Computed density, bulk modulus and shear modulus of crystals of space group I-42d

For 6 crystals of space group I-42d, the density, bulk modulus and shear modulus were computed with VASP using r2SCAN. The values are collected in the table below.

| crystal | density (g/cm³) | bulk modulus (GPa) | shear modulus (GPa) |
|---|---|---|---|
| CdGeN2 | 6.734 | 163 | 73.22 |
| Ga2SiS | 3.856 | 68 | 40.30 |
| AlCuTe2 | 5.241 | 56 | 27.39 |
| CdSnSb2 | 5.629 | 43 | 20.13 |
| GeS2 | 3.121 | 24 | 16.51 |
| Cd2SeS | 5.141 | 56 | 16.10 |

Broadly speaking, bulk modulus and shear modulus move together: the crystals whose bulk modulus is higher mostly show a higher shear modulus. Counter to this trend, the bulk modulus of Cd2SeS (56 GPa) is higher than that of CdSnSb2 (43 GPa), and yet the shear modulus of Cd2SeS (16.10 GPa) is lower than that of CdSnSb2 (20.13 GPa). Within this set, CdGeN2 shows the highest bulk modulus and GeS2 the lowest.